Lattice parameter a, density and minimum direct gap for a set of crystals of space group R-3m that contain nitrogen

Table entries give the lattice parameter a, density and minimum direct gap for 11 crystals of space group R-3m that contain nitrogen. These values come from r2SCAN+rVV10 calculations carried out in VASP 6.6.1. Unlike the other columns, the mean atomic mass comes from the formula alone.

```
crystal,mean atomic mass (u),a (Å),density (g/cm³),minimum direct gap (eV)
ZrIN,77.4,3.727,6.1,2.15
HfIN,106.5,3.682,8.6,2.50
HfBrN,90.8,3.596,8.3,2.74
HfNCl,76.0,3.557,7.5,2.87
ScInN2,46.9,3.259,6.5,3.02
MgZrN2,35.9,3.208,5.2,2.46
MgHfN2,57.7,3.168,8.7,2.80
GaInN2,53.1,3.136,8.0,1.18
ScGaN2,35.7,3.113,5.7,3.31
ScAlN2,25.0,3.036,4.2,3.00
MgTiN2,25.0,3.007,4.3,1.70
```

Where the mean atomic mass is higher, the density is mostly higher too. The tendency does not hold for ZrIN and GaInN2. Of the two, ZrIN has the higher mean atomic mass, at 77.4 u compared with 53.1 u. Its density, however, is lower: 6.1 g/cm³ compared with 8.0 g/cm³. Of the two, ZrIN is the less dense, although its atoms are heavier. The reason is that its atoms take up more room, with a volume per atom of 21.1 Å³ against 11.0 Å³ for GaInN2. Density is the mean atomic mass divided by the volume per atom. The larger volume therefore outweighs the higher mass.